For 11 ruthenium-doped crystals I have computed the maximum gap near the Fermi level and substitution energy with r2SCAN, using VASP. The results are collected in the table below.

```
crystal     crystal structure                      defect  max. gap near the Fermi level (eV)  substitution energy (eV)
Cu2ZnSnSe4                I-4  Ru-doped, cell of 32 atoms                               0.379                      1.48
InP                  wurtzite  Ru-doped, cell of 48 atoms                               0.852                      1.89
In2AsP                    R3m  Ru-doped, cell of 28 atoms                               0.579                      1.92
LiTaO3                    R3c  Ru-doped, cell of 40 atoms                               2.008                      5.87
Ta3N5                    Cmcm  Ru-doped, cell of 48 atoms                               0.562                      5.98
MgTa2O6              P4_2/mnm  Ru-doped, cell of 36 atoms                               1.340                      7.51
YTaO4                    P2/c  Ru-doped, cell of 24 atoms                               1.219                      7.82
GaN               zinc blende  Ru-doped, cell of 32 atoms                               1.205                      4.77
SrCaOsH6                F-43m  Ru-doped, cell of 36 atoms                               2.762                     −0.11
KNbO3                    Amm2  Ru-doped, cell of 40 atoms                               1.295                      7.14
Cu2ZnSnS4               I-42m  Ru-doped, cell of 40 atoms                               0.280                      2.80
```

Between substitution energy and maximum gap near the Fermi level the table shows no evident connection. The substitution energy hardly distinguishes Ru-doped LiTaO3 from Ru-doped Ta3N5, being 5.87 eV and 5.98 eV respectively. Their maximum gap near the Fermi level does: 2.008 eV for Ru-doped LiTaO3, 0.562 eV for Ru-doped Ta3N5.

For the defect energies, I take the pure elements as the source and sink of atoms and consider only neutral defects.